## Minimum direct gaps of crystals of three elements

The table below gives the minimum direct gaps of 6 crystals of three elements, calculated with r2SCAN in GPAW. Mean atomic masses are included for reference. They are fixed by the composition and do not come from the calculations.

```
crystal,mean atomic mass (u),minimum direct gap (eV)
Pb2TeS (R-3m),143.5,0.85
GeSnO4 (I4_1/a),42.6,2.03
LiInS2 (I-42d),46.5,2.70
TaO2F (P4/mmm),58.0,3.01
CaGe6N8 (Imm2),39.2,3.67
Y2Ti2O7 (C2/m),35.0,4.46
```

Taken as a whole, the table suggests that a lower mean atomic mass usually accompanies a larger minimum direct gap. One departure from the trend involves TaO2F and GeSnO4. The minimum direct gap is 3.01 eV for TaO2F and 2.03 eV for GeSnO4, whereas the mean atomic mass is 58.0 u and 42.6 u respectively, so the mean atomic mass of TaO2F is higher despite its larger minimum direct gap.